I calculated the mean nearest-neighbour distance and formation energy for 14 crystals of space group P-31m with PET-MAD-S 1.6, using UPET 0.3.1, and list the results below.

```
crystal      mean nearest-neighbour distance (Å)  formation energy (eV/atom)
Li2SnF6                                   1.9872                      -3.005
Li2HfF6                                   2.0042                      -3.727
Ta2N                                      2.1503                      -1.050
Nb2N                                      2.1630                      -1.045
Ta2C                                      2.1728                      -0.692
Nb2C                                      2.1923                      -0.605
NbMoN2                                    2.2009                      -0.858
Nb5MoN6                                   2.2218                      -1.057
Cd2BiAsS6                                 2.5085                      -0.310
Zr10AlGaSi6                               2.7475                      -0.794
Zr10AlGaSb6                               2.8699                      -0.840
Zr10AlGaSn6                               2.8714                      -0.706
Zr10AlGaPb6                               2.8967                      -0.496
Zr10ZnCdPb6                               2.9164                      -0.406
```

Cd2BiAsS6 has the highest formation energy in the table, at -0.310 eV/atom, and Li2HfF6 the lowest, at -3.727 eV/atom. I see a general tendency for formation energy and mean nearest-neighbour distance to increase together. Nb2C and Zr10AlGaSb6 go against this: Nb2C has the higher formation energy of the two (-0.605 eV/atom against -0.840 eV/atom), yet its mean nearest-neighbour distance is smaller (2.1923 Å against 2.8699 Å).

The calculations do not establish that each of these crystals can be made, and some of them are purely hypothetical.